The table lists maximum atomic spin moments for 9 crystals of space group R3 that contain oxygen, calculated with RPBE in SIESTA. Structures were relaxed beforehand with PBE. The mean atomic mass column comes from the chemical formula, not from the calculations.

```
crystal	mean atomic mass (u)	max. spin moment of an atom (μB)
Sc2FeCoO6	30.07	3.14
MgTi2CoO6	27.50	2.58
LaYCr2O6	42.78	2.65
Cu2GeSnO6	41.44	0.62
Sc2FeNiO6	30.04	3.20
Ti3InO6	35.44	0.95
Sc2MnFeO6	29.67	3.69
TiIn3O6	48.83	0.35
Sc2CrFeO6	29.37	3.83
```

Sc2CrFeO6 has the largest maximum atomic spin moment, 3.83 μB. TiIn3O6 has the smallest, 0.35 μB. Crystals with a larger maximum atomic spin moment mostly have a lower mean atomic mass. An exception: Sc2FeNiO6 has a larger maximum atomic spin moment than MgTi2CoO6 (3.20 μB, 2.58 μB), while its mean atomic mass of 30.04 u is higher than the 27.50 u of MgTi2CoO6.